# Crystals of space group Imm2 that contain tellurium compared by band gap, lattice parameter b, lattice parameter a and formation energy

Here we have 6 crystals of space group Imm2 that contain tellurium. For each one, the band gap, lattice parameter b, lattice parameter a and formation energy were calculated with rVV10 in the unnamed plane-wave code.

| crystal | band gap (eV) | b (Å) | a (Å) | formation energy (eV/atom) |
|---|---|---|---|---|
| W2TeSe3 | 0.892 | 27.214 | 3.410 | −0.3228 |
| WMo3Te8 | 0.720 | 28.455 | 3.599 | −0.1288 |
| WMo3Te6Se2 | 0.713 | 28.185 | 3.536 | −0.2172 |
| WMo3Te4Se4 | 0.702 | 27.674 | 3.474 | −0.3366 |
| NbMo3Te6Se2 | 0.000 | 27.977 | 3.572 | −0.3030 |
| Mo3SnTe6Se2 | 0.000 | 30.264 | 3.455 | −0.1510 |

In the table, Mo3SnTe6Se2 has the largest lattice parameter b. That value is 30.264 Å. At the other end sits W2TeSe3, with 27.214 Å. The lattice parameter b and the formation energy tend to move together. A larger lattice parameter b usually comes with a higher formation energy. There can be exceptions. Not every pair follows this. For WMo3Te4Se4, the lattice parameter b is 27.674 Å, above the 27.214 Å of W2TeSe3. But the formation energy of WMo3Te4Se4 is −0.3366 eV/atom, which is lower than the −0.3228 eV/atom of W2TeSe3.